The table below lists the density of states near the Fermi level and mean nearest-neighbour distance of 9 films with (11-20) faces that contain carbon, all calculated with PBEsol in Quantum ESPRESSO.

```
crystal           crystal structure   film  DOS within 0.2 eV of the Fermi level (states/eV per atom)  mean nearest-neighbour distance (Å)
Ti2CN(11-20)                   R-3m  7.5 Å                                                       0.34                                2.043
WSiC2(11-20)                   P3m1  9.3 Å                                                       0.35                                1.894
SrHfB2C2(11-20)               P-3m1  7.4 Å                                                       0.41                                1.963
Zr2Ti2C3N(11-20)               R-3m  4.7 Å                                                       0.43                                2.144
ZrNb3C2N2(11-20)               P3m1  6.1 Å                                                       0.53                                2.087
Nb2PC(11-20)               P6_3/mmc  4.9 Å                                                       0.53                                2.225
ZrHf2CN(11-20)                  R3m  6.5 Å                                                       0.81                                2.116
TiNbC(11-20)                   P3m1  6.1 Å                                                       0.85                                2.058
Y2C(11-20)                     R-3m  7.1 Å                                                       0.92                                2.278
```

The density of states near the Fermi level ranges from 0.34 states/eV per atom for Ti2CN(11-20) up to 0.92 states/eV per atom for Y2C(11-20). As a rough guide, the crystals whose density of states near the Fermi level is higher are mostly also the ones whose mean nearest-neighbour distance is larger. The tendency does not hold for TiNbC(11-20) and Zr2Ti2C3N(11-20). Although TiNbC(11-20) has a higher density of states near the Fermi level (0.85 states/eV per atom against 0.43 states/eV per atom), its mean nearest-neighbour distance (2.058 Å) is smaller than that of Zr2Ti2C3N(11-20) (2.144 Å).